# Table: density, net spin moment per atom and mean nearest-neighbour distance of crystals that contain nickel

The table lists density, net spin moment per atom and mean nearest-neighbour distance for 14 crystals that contain nickel, calculated with PBE in VASP. The atomic mass column is taken from the formula and was not calculated.

```
crystal,structure,density (g/cm³),mean atomic mass (u),net moment per atom (μB),mean nearest-neighbour distance (Å)
Lu2InNi2,P4/mbm,10.11,116.4,0.000,2.707
La2CoNiSe6,R-3,6.67,86.9,0.087,2.576
Na2NiH4Se2O10,P-1,3.33,22.5,0.105,1.556
Zn2NiPt3,C2/m,15.10,129.1,0.113,2.652
CaNi2O4,I4_1/a,4.50,31.6,0.286,1.918
Ti2Ni2N3F3,R3,4.51,31.2,0.400,1.969
RbKNiO2,Cmcm,3.21,43.1,0.400,2.150
NdNiAuSi3,P-6m2,7.91,80.7,0.552,2.600
AlFeNiAg,F-43m,7.50,62.3,0.787,2.617
MnNi5Pd6,P4/mmm,10.09,82.2,0.796,2.636
FeNi3Pt,I4mm,11.64,85.4,0.972,2.529
FeNi2Pt,R3m,12.09,92.1,1.066,2.533
MnFe2Co4Ni5,Pmm2,8.63,58.0,1.480,2.494
FeCo2Ni,C2/m,8.69,58.1,1.632,2.488
```

The mean nearest-neighbour distance spans 1.556 Å (Na2NiH4Se2O10) to 2.707 Å (Lu2InNi2). As a rule, though not without exceptions, a crystal with a larger mean nearest-neighbour distance also has a higher mean atomic mass. AlFeNiAg and FeNi3Pt run against this: AlFeNiAg has the larger mean nearest-neighbour distance (2.617 Å against 2.529 Å), yet its mean atomic mass is lower, 62.3 u against 85.4 u. Zn2NiPt3 and AlFeNiAg have nearly the same mean nearest-neighbour distance (2.652 Å and 2.617 Å), but their mean atomic mass differs clearly: 129.1 u against 62.3 u.

Whether every crystal here can actually be made is not settled by calculations of this kind. Some are known only on paper.